Calculated surface energy, mean nearest-neighbour distance and density of states near the Fermi level for films that contain silicon

Below are surface energy, mean nearest-neighbour distance and density of states near the Fermi level of 14 films that contain silicon. All values come from LDA calculations run in CP2K 2026.2.

| crystal | crystal structure | film | surface energy (J/m²) | mean nearest-neighbour distance (Å) | DOS within 0.2 eV of the Fermi level (states/eV per atom) |
|---|---|---|---|---|---|
| Si2Ge2SnC(010) | Imm2 | 3.8 Å | 0.950 | 2.250 | 0.346 |
| Si3Ge2C(11-20) | P3m1 | 5.4 Å | 0.993 | 2.126 | 0.407 |
| Ti2SiGe(100) | C2/m | 4.3 Å | 1.228 | 2.589 | 0.523 |
| Ti2SiGe3(100) | C2 | 8.7 Å | 1.750 | 2.535 | 0.493 |
| CoSi2(11-20) | CdI2 type | 5.6 Å | 1.771 | 2.204 | 0.770 |
| TiNiSi4(11-20) | R-3m | 9.1 Å | 1.772 | 2.304 | 0.414 |
| CoNiSi4(100) | P4/nmm | 7.5 Å | 1.878 | 2.274 | 0.405 |
| ZrTiSi2(100) | Pmn2_1 | 7.4 Å | 2.213 | 2.470 | 0.594 |
| VSi2(0001) | P6_222 | 10.5 Å | 2.557 | 2.449 | 0.865 |
| MoSi2(110) | I4/mmm | 11.4 Å | 2.590 | 2.526 | 0.362 |
| Zr3Si2(100) | P4/mbm | 3.6 Å | 2.622 | 2.622 | 1.173 |
| CoNi3Si2(010) | P2_1/m | 7.3 Å | 2.727 | 2.256 | 0.666 |
| ZrCo2Si2(100) | I4/mmm | 7.4 Å | 3.055 | 2.303 | 0.987 |
| TiCoSi(001) | Pnma | 10.2 Å | 3.190 | 2.318 | 1.031 |

The density of states near the Fermi level spans 0.346 states/eV per atom (Si2Ge2SnC(010)) to 1.173 states/eV per atom (Zr3Si2(100)). The surface energy and the density of states near the Fermi level tend to rise together, with some exceptions. The comparison between MoSi2(110) and Ti2SiGe(100) breaks the pattern. The surface energy is 2.590 J/m² for MoSi2(110) and 1.228 J/m² for Ti2SiGe(100), but the density of states near the Fermi level of MoSi2(110), 0.362 states/eV per atom, is lower than the 0.523 states/eV per atom found for Ti2SiGe(100). Likewise, CoNiSi4(100) has a higher surface energy than Ti2SiGe3(100) (1.878 J/m² against 1.750 J/m²) while its density of states near the Fermi level (0.405 states/eV per atom) is lower than that of Ti2SiGe3(100) (0.493 states/eV per atom).